# Volume per atom and density for a set of crystals of space group I-4

Table contents: volume per atom and density of 15 crystals of space group I-4, from SevenNet-l3i5 calculations performed with SevenNet. Mean atomic masses are derived from the formulae and do not result from the calculations.

| crystal | volume per atom (Å³) | mean atomic mass (u) | density (g/cm³) |
|---|---|---|---|
| Zr2SiGeO8 | 10.5 | 34.3 | 5.42 |
| Si5GeN8 | 10.0 | 23.2 | 3.84 |
| GaInCu2S4 | 20.4 | 55.0 | 4.48 |
| CdHg4Te4Se | 35.6 | 150.4 | 7.01 |
| Na2AlBSe4 | 24.0 | 50.0 | 3.45 |
| MgBePb2As4 | 27.0 | 93.4 | 5.76 |
| GaInCu2Se4 | 24.0 | 78.4 | 5.43 |
| CdCu2GeTe4 | 29.6 | 102.8 | 5.77 |
| AlIn2SbN4 | 15.0 | 54.3 | 6.01 |
| Si4GeC5 | 10.9 | 24.5 | 3.75 |
| GaInCu2Te4 | 29.7 | 102.8 | 5.75 |
| Ag2SnPbSe4 | 31.4 | 107.2 | 5.66 |
| ScSbO4 | 27.2 | 38.5 | 2.35 |
| Zn4SnO5 | 13.7 | 46.0 | 5.57 |
| SrCaMo2O8 | 14.5 | 37.3 | 4.29 |

The volume per atom of CdHg4Te4Se, 35.6 Å³, is the maximum of the set. The minimum, 10.0 Å³, belongs to Si5GeN8. A higher mean atomic mass is mostly accompanied by a larger volume per atom. GaInCu2S4 deviates from this trend: its mean atomic mass (55.0 u) exceeds that of ScSbO4 (38.5 u), yet its volume per atom (20.4 Å³) is smaller than that of ScSbO4 (27.2 Å³).